All mean nearest-neighbour distance, minimum direct gap and ionisation energy values for the 12 films with (110) faces below were calculated in Quantum ESPRESSO at the PBEsol level.

| crystal | crystal structure | film | mean nearest-neighbour distance (Å) | minimum direct gap (eV) | ionisation energy (eV) |
|---|---|---|---|---|---|
| LiAlF4(110) | P-43m | 8.8 Å | 1.7168 | 6.67 | 9.654 |
| SiO2(110) | C222_1 | 4.3 Å | 1.6318 | 5.55 | 8.369 |
| TiO2(110) | C2/m | 7.1 Å | 1.8167 | 2.95 | 7.368 |
| BN(110) | zinc blende | 5.1 Å | 1.4820 | 3.22 | 6.529 |
| Al2AsP(110) | Pmn2_1 | 10.2 Å | 2.3551 | 1.70 | 5.524 |
| CsCl(110) | CsCl type | 5.7 Å | 3.4162 | 4.47 | 5.497 |
| Hg2SeS(110) | Pmc2_1 | 11.0 Å | 2.5188 | 0.40 | 5.387 |
| ZrSiO4(110) | F-43m | 5.8 Å | 1.6727 | 1.22 | 5.382 |
| BeTe(110) | zinc blende | 11.9 Å | 2.3963 | 2.06 | 5.245 |
| InN(110) | zinc blende | 5.3 Å | 2.0818 | 0.74 | 5.217 |
| ZnTe(110) | zinc blende | 12.8 Å | 2.5986 | 1.66 | 5.126 |
| Sc4GaN5(110) | C2/m | 11.9 Å | 2.0740 | 0.88 | 3.572 |

Among the entries, LiAlF4(110) has the highest ionisation energy at 9.654 eV, while Sc4GaN5(110) has the lowest, at 3.572 eV. There is a general tendency for the ionisation energy to be higher in crystals whose minimum direct gap is larger. This is not without exceptions. ZnTe(110), whose minimum direct gap of 1.66 eV is larger than that of Hg2SeS(110) (0.40 eV), has an ionisation energy of 5.126 eV, which is lower than the 5.387 eV of Hg2SeS(110).